Computed electron affinity, minimum direct gap and ionisation energy of films with (010) faces

Here you find 7 films with (010) faces. For each of them, the electron affinity, minimum direct gap and ionisation energy were calculated with HISS+SOC in the unnamed code, and the table shows the results. Note the two steps: the structures were relaxed with HSE06, and the properties were calculated afterwards with a different method.

\begin{tabular}{lrrrrr}
\hline
crystal & crystal structure & film & electron affinity (eV) & minimum direct gap (eV) & ionisation energy (eV) \\
\hline
Ag2SnTe2Se(010) & Cmc2\_1 & 20.1 Å & 4.46 & 0.95 & 5.413 \\
HfO2(010) & Pnma & 4.9 Å & 2.22 & 7.17 & 9.258 \\
NbGaO4(010) & P2/c & 11.1 Å & 4.04 & 5.20 & 9.232 \\
Sr2ZnBiP(010) & P2\_1/m & 6.7 Å & 2.85 & 1.17 & 4.016 \\
TaGaO4(010) & P2/c & 16.7 Å & 3.62 & 5.84 & 9.457 \\
SrAgBiSe3(010) & P2\_1/m & 4.2 Å & 3.52 & 2.39 & 5.881 \\
YS2(010) & C2/m & 4.3 Å & 2.91 & 3.56 & 6.395 \\
\hline
\end{tabular}

The minimum direct gap and the ionisation energy tend to move together in this table, although not every pair of crystals follows the pattern. One exception is HfO2(010), whose minimum direct gap of 7.17 eV is larger than the 5.84 eV of TaGaO4(010), whilst its ionisation energy, 9.258 eV, is lower than 9.457 eV. The largest minimum direct gap in the table belongs to HfO2(010) and the smallest minimum direct gap to Ag2SnTe2Se(010).